Table of effective hole mass and minimum direct gap for crystals of three elements

For 10 crystals of three elements, we calculated the effective hole mass and minimum direct gap with r2SCAN+rVV10, running the unnamed code. Here is what came out. All geometries come from an earlier relaxation with rVV10.

```
crystal	structure	hole mass (mₑ)	minimum direct gap (eV)
WMo3O12	Pm	1.740	2.62
GePbO2	P4/nmm	1.533	1.89
ZnSiSe3	Cm	0.535	0.76
ZnGeO2	Pmma	0.940	0.32
Cr3WO12	Pm	2.303	1.51
Bi4Se3S3	Pm	1.675	1.36
Pb2SeS	Amm2	0.237	1.25
Ge3Sn5O8	Cm	1.786	2.25
MnSbS3	R-3	1.053	0.89
Sn2SeS	Amm2	0.140	0.77
```

The effective hole mass is largest for Cr3WO12 and smallest for Sn2SeS, with values of 2.303 mₑ and 0.140 mₑ. Where the minimum direct gap is larger, the effective hole mass is usually larger too. The trend does not hold for WMo3O12 compared with Cr3WO12. With 2.62 eV against 1.51 eV, WMo3O12 has the larger minimum direct gap, but its effective hole mass of 1.740 mₑ is smaller than that of Cr3WO12, which is 2.303 mₑ. A further exception is Pb2SeS compared with ZnGeO2. Although the minimum direct gap of Pb2SeS is larger (1.25 eV versus 0.32 eV), its effective hole mass is smaller (0.237 mₑ versus 0.940 mₑ). If we take only the 5 crystals that contain oxygen, their mean effective hole mass is 1.660 mₑ, while the rest of the table averages 0.728 mₑ.